Comparing outward shift of the neighbours, maximum shift of a host atom and defect formation energy across point defects in crystals that contain zinc

Below are 9 point defects in crystals that contain zinc. Their outward shift of the neighbours, maximum shift of a host atom and defect formation energy come from calculations with MACE-MPA-0, run in MACE.

```
crystal	crystal structure	defect	mean outward shift of neighbours (Å)	max. shift of a host atom (Å)	defect formation energy (eV)
ZnCd3Te2Se2	P3m1	Cd-on-Se antisite (next to 1 Cd and 3 Zn), cell of 32 atoms	0.1	0.19	2.5
MgZnGa4O8	F-43m	O vacancy (next to 3 Ga and 1 Zn), cell of 27 atoms	-0.1	0.38	5.3
ZnAl2Ga2Pt	R3m	Pt-on-Zn antisite, cell of 24 atoms	0.0	0.07	-2.4
MgZnO2	P-4m2	Mg vacancy, cell of 31 atoms	0.2	0.21	6.8
Mg2Zn3O5	Imm2	O vacancy (site 2 of 3), cell of 29 atoms	-0.1	0.31	5.3
ZnIn2Se4	I-4	In-on-Zn antisite, −1% biaxial strain in the (001) plane, cell of 35 atoms	0.1	0.13	0.3
Zn2SeS	P-4m2	S-on-Se antisite, cell of 32 atoms	-0.1	0.09	-0.2
ZnS	P6_3mc	Zn vacancy (site 3 of 4), cell of 47 atoms	0.0	0.08	3.9
Cu2ZnSnS4	I-4	Sn vacancy, cell of 31 atoms	0.0	0.14	3.0
```

Compare the columns for maximum shift of a host atom and defect formation energy. Where the maximum shift of a host atom is larger, the defect formation energy is mostly higher too. Not every pair fits. Compare the Cd-on-Se antisite in ZnCd3Te2Se2 (maximum shift of a host atom 0.19 Å, defect formation energy 2.5 eV) with the Zn vacancy in ZnS (maximum shift of a host atom 0.08 Å, defect formation energy 3.9 eV). The maximum shift of a host atom is larger for the Cd-on-Se antisite in ZnCd3Te2Se2, and yet the defect formation energy is lower. The Mg vacancy in MgZnO2 has the highest defect formation energy in the table, 6.8 eV. At the other end, the Pt-on-Zn antisite in ZnAl2Ga2Pt has the lowest defect formation energy, -2.4 eV.